We look at 11 crystals that contain calcium. The table gives their volume per atom and density. The values were calculated in VASP with PBE. The mean atomic mass is not a calculated result. It follows from the formula.

| crystal | volume per atom (Å³) | mean atomic mass (u) | density (g/cm³) |
|---|---|---|---|
| Ca2Ti2N (P-3m1) | 20.8 | 38.0 | 3.0 |
| CaSb (P6/mmm) | 43.6 | 80.9 | 3.1 |
| CaB (CsCl type) | 17.4 | 25.4 | 2.4 |
| CaAs2 (Pmmm) | 25.3 | 63.3 | 4.2 |
| CaAlBrCl3 (P3m1) | 29.5 | 42.2 | 2.4 |
| Ca2SiN2 (P4/mmm) | 23.5 | 27.3 | 1.9 |
| Ca3H2 (Pm-3m) | 25.1 | 24.5 | 1.6 |
| Ca3Zr2N (P-3m1) | 24.2 | 52.8 | 3.6 |
| Ca2PbB (P-6m2) | 28.6 | 74.5 | 4.3 |
| CaGaSnSb (P3m1) | 31.8 | 87.6 | 4.6 |
| Ca3B (I4/mmm) | 25.5 | 32.8 | 2.1 |

Of all the crystals, CaSb has the largest volume per atom. It is 43.6 Å³. At the other end stands CaB, with 17.4 Å³. Crystals with a higher mean atomic mass mostly have a larger volume per atom as well. The trend has exceptions. One is Ca2Ti2N. Its mean atomic mass is 38.0 u, above the 24.5 u of Ca3H2. But its volume per atom, 20.8 Å³, is smaller than the 25.1 Å³ of Ca3H2.